We ran PBEsol calculations in SIESTA 5.4.2 for 16 crystals that contain titanium. The table shows the resulting Fermi velocity and density of states near the Fermi level. No calculation is needed for the mean atomic mass. The formula gives it.

```
crystal   structure  mean atomic mass (u)  mean Fermi velocity (×10⁵ m/s)  DOS within 0.2 eV of the Fermi level (states/eV per atom)
HfTiN2       P4/mmm                 63.59                             7.8                                                      0.387
TiNbC2         R-3m                 41.20                             6.2                                                      0.315
Ti2CN        P4/mmm                 30.44                             6.2                                                      0.303
TiNbCN        P-6m2                 41.70                             5.2                                                      0.450
TiAlAg2      P4/mmm                 72.65                             5.1                                                      0.613
TiCu2        P6/mmm                 58.32                             4.2                                                      0.676
Ti2CuAg        P4mm                 66.79                             3.8                                                      0.577
TiVSi2         Pmmm                 38.74                             3.7                                                      0.687
TiTa         P4/mmm                114.41                             3.7                                                      1.515
TiNi2Ag     Heusler                 68.28                             3.4                                                      0.933
TiNi2Au     Heusler                 90.56                             3.1                                                      1.012
TiS       NiAs type                 39.96                             2.8                                                      0.578
BaLu2Ti       P-6m2                133.78                             2.7                                                      1.159
TiTaN2        P-6m2                 64.21                             2.6                                                      0.635
TiSb      NiAs type                 84.81                             2.5                                                      0.921
TiInFeCo      F-43m                 69.37                             2.2                                                      0.323
```

Ti2CN has the lowest density of states near the Fermi level of all entries. TiTa has the highest density of states near the Fermi level. Compare the density of states near the Fermi level and mean atomic mass columns. Mostly, where the density of states near the Fermi level is higher, the mean atomic mass is higher too. Not all crystals follow it. TiVSi2 has a higher density of states near the Fermi level than TiInFeCo, 0.687 states/eV per atom versus 0.323 states/eV per atom. Its mean atomic mass, however, is lower: 38.74 u versus 69.37 u. 3 crystals in the table contain carbon. Their mean density of states near the Fermi level is 0.356 states/eV per atom. For the others, the mean is 0.770 states/eV per atom.